Computed elastic constant C12, Young's modulus and lattice parameter a for a set of crystals with the cubic perovskite structure

This table reports calculated elastic constant C12, Young's modulus and lattice parameter a for 9 crystals with the cubic perovskite structure. All values come from SevenNet-0+D3(BJ) calculations performed in SevenNet 0.13.0.

```
crystal  C12 (GPa)  Young's modulus (GPa)   a (Å)
YAlO3       121.89                 290.59  3.6908
BaLiH3       25.27                  76.55  3.9474
KTaO3        76.82                 289.83  4.0092
BaLiF3       41.80                  97.08  4.0193
BaLiCl3      24.94                  48.59  4.8616
CsSnI3        5.12                  19.22  6.1583
CsPbI3        5.83                  14.63  6.3015
CsSrI3        4.58                  12.87  6.3659
CsBaI3       16.11                  21.61  6.5948
```

YAlO3 shows the highest Young's modulus in the set, 290.59 GPa, while the lowest Young's modulus, 12.87 GPa, is found for CsSrI3. For most pairs of crystals in the table, the one with the higher elastic constant C12 also has the higher Young's modulus. An exception is CsPbI3. Its elastic constant C12 (5.83 GPa) is higher than that of CsSnI3 (5.12 GPa), yet its Young's modulus, 14.63 GPa, is lower than the 19.22 GPa of CsSnI3. The 4 crystals that contain iodine have a mean Young's modulus of 17.08 GPa, compared with 160.53 GPa for the remaining ones.